The table below lists the density and mean nearest-neighbour distance of 9 crystals that contain cobalt, as calculated with SevenNet-0 in SevenNet 0.13.0. The mean atomic mass is not a result of the calculations but follows directly from the chemical formula.

```
crystal	structure	density (g/cm³)	mean nearest-neighbour distance (Å)	mean atomic mass (u)
CoNi2Pt12	I4/m	18.72	2.7150	167.82
Co5Ir	C2/m	11.76	2.4732	81.15
FeCo	CsCl type	8.27	2.4648	57.39
FeCoNi2	Pmmm	8.77	2.4535	58.04
CoPdSi	Pm	8.38	2.3304	64.48
Co4Si3Ge	Pmc2_1	6.75	2.3167	49.08
Co3PbC	Pm-3m	11.06	2.1134	79.20
Mg2Fe3Co3C2	P4mm	6.35	2.0308	41.70
MnCoB2	Pmn2_1	7.01	1.9544	33.87
```

At the upper end of the range of mean nearest-neighbour distances stands CoNi2Pt12 with 2.7150 Å, and at the lower end MnCoB2 with 1.9544 Å. A higher mean atomic mass is usually accompanied by a larger mean nearest-neighbour distance in this table. An exception is Co3PbC compared with FeCo. Its mean atomic mass is higher: 79.20 u versus 57.39 u. Its mean nearest-neighbour distance is smaller: 2.1134 Å versus 2.4648 Å.